Calculated maximum gap near the Fermi level and maximum atomic spin moment for point defects in crystals that contain germanium

The maximum gap near the Fermi level and maximum atomic spin moment given here for 9 point defects in crystals that contain germanium are results of r2SCAN+rVV10 calculations carried out with VASP 6.6.1. Relaxation of the crystal structures had been carried out with r2SCAN in advance.

| crystal | crystal structure | defect | max. gap near the Fermi level (eV) | max. spin moment of an atom (μB) |
|---|---|---|---|---|
| Si5GeN8 | Pm | 20% Ga | 3.74 | 0.41 |
| SiGeO4 | Cmmm | Ge vacancy, cell of 23 atoms | 3.39 | 0.58 |
| Si3Ge2SnN8 | Pm | Al-doped, cell of 28 atoms | 2.69 | 0.24 |
| Ge3N4 | I-43d | C-doped, cell of 28 atoms | 1.64 | 0.41 |
| GeO2 | Pbcn | 25% Ag | 1.54 | 0.36 |
| SiGe5N8 | Pm | C-doped, cell of 28 atoms | 1.32 | 0.41 |
| SiGe2Sn3N8 | Pm | 16.7% V | 1.12 | 0.95 |
| GeSn3O8 | Immm | P-doped, cell of 24 atoms | 0.71 | 0.40 |
| MgGeP2 | I-42d | Sn-doped, cell of 32 atoms | 0.55 | 0.42 |

No systematic connection between the maximum gap near the Fermi level and the maximum atomic spin moment can be made out from the values listed. SiGe2Sn3N8 with 16.7% V has the largest maximum atomic spin moment of the table, 0.95 μB, and Al-doped Si3Ge2SnN8 the smallest, 0.24 μB.